**Calculated density of states near the Fermi level and formation energy of crystals that contain iron**

For 7 crystals that contain iron, the density of states near the Fermi level and formation energy were computed at the PBEsol level with Quantum ESPRESSO 7.5. The results are collected in the table. Mean atomic masses are obtained from the formulas alone and were not calculated.

```
crystal,structure,DOS within 0.2 eV of the Fermi level (states/eV per atom),formation energy (eV/atom),mean atomic mass (u)
Fe3Ni4Pt,R-3m,1.0,-0.0504,74.67
Fe3Pd2Re3,Amm2,0.9,0.0879,117.38
CrFeN2,P-4m2,0.8,-0.4302,33.96
FePdB2,I-4m2,0.6,-0.2035,45.97
AlFe2Cu,Pmmm,0.5,-0.0840,50.55
BaZrFe2O6,P4/mmm,0.5,-2.0647,43.62
FeNiRuSi6,Imm2,0.3,-0.4330,42.68
```

Where the density of states near the Fermi level is higher, the formation energy is, as a rule, higher too. Against this trend, the formation energy of CrFeN2 (-0.4302 eV/atom) is lower than that of AlFe2Cu (-0.0840 eV/atom), even though the density of states near the Fermi level of CrFeN2 (0.8 states/eV per atom) is higher than that of AlFe2Cu (0.5 states/eV per atom).